The table lists the bulk modulus, elastic constant C11, elastic constant C44 and Young's modulus of 10 crystals of space group P4/mmm. All values were calculated with PBEsol in the unnamed plane-wave code.

```
crystal      bulk modulus (GPa)  C11 (GPa)  C44 (GPa)  Young's modulus (GPa)
ZrMoN2                   306.29     468.12       90.5                 334.74
Ti2GePbO6                193.13     321.57       79.1                 230.42
TiAlW2                   191.68     261.65       79.0                 224.23
SrTi2GeO6                191.31     335.43       82.2                 246.51
Al6Ni3PtRu2              190.06     263.94      107.2                 229.63
Al4Ni3Ru                 184.78     273.44      130.8                 248.06
AgPd                     157.94     240.22       75.7                 137.27
Ba2YNbO6                 138.67     283.58       57.5                 197.00
NiPdSn4                   93.30     129.06       23.2                  70.57
BaSrSbCl                  31.05      53.09       10.2                  44.43
```

Sorting by bulk modulus roughly sorts by Young's modulus in the same direction. The match is not exact. TiAlW2 has a higher bulk modulus than Al4Ni3Ru, at 191.68 GPa against 184.78 GPa. Yet its Young's modulus is lower, at 224.23 GPa against 248.06 GPa. ZrMoN2 has the highest bulk modulus in the table, at 306.29 GPa. BaSrSbCl has the lowest, at 31.05 GPa.